The table lists the mean nearest-neighbour distances of 17 crystals that contain tellurium, calculated with PBE in the unnamed code. Unlike the other columns, the mean atomic mass is not a result of the calculations but of the formula.

| crystal | structure | mean nearest-neighbour distance (Å) | mean atomic mass (u) |
|---|---|---|---|
| Bi2Te | P-3m1 | 3.141 | 181.9 |
| ZnPbTe2 | I4/mcm | 2.903 | 131.9 |
| CoPtTe2 | P-3m1 | 2.679 | 127.3 |
| Cd2HgTe2Se | Imm2 | 2.791 | 126.6 |
| Zn2Hg2Te3Se | R3m | 2.688 | 124.2 |
| CdTe | wurtzite | 2.865 | 120.0 |
| CsNiAs2Te7 | C2 | 2.776 | 112.2 |
| CdSnTeSe | R3m | 2.984 | 109.4 |
| Ge2SnTe3 | C2/m | 3.026 | 107.8 |
| Zn5CdTe6 | P3m1 | 2.692 | 100.4 |
| ZnTe | rock salt | 2.885 | 96.5 |
| Cd3TeSeS | Cm | 2.653 | 96.0 |
| Mg2Hg2TeSe2S | Pm | 2.606 | 95.9 |
| MnZn2Te3 | Imm2 | 2.682 | 94.7 |
| Ge4TeSe3 | R3m | 2.685 | 81.9 |
| Zn4Cd2Te2SeS3 | Cm | 2.478 | 76.4 |
| Te2SO9 | Cmmm | 1.801 | 35.9 |

The largest mean nearest-neighbour distance belongs to Bi2Te, at 3.141 Å. The smallest belongs to Te2SO9, at 1.801 Å. Mean atomic mass and mean nearest-neighbour distance mostly rise together: a higher mean atomic mass usually means a larger mean nearest-neighbour distance. Counterexample: CoPtTe2 and ZnTe. Mean atomic mass: 127.3 u and 96.5 u. Mean nearest-neighbour distance: 2.679 Å and 2.885 Å. So CoPtTe2 has the higher mean atomic mass and yet the smaller mean nearest-neighbour distance.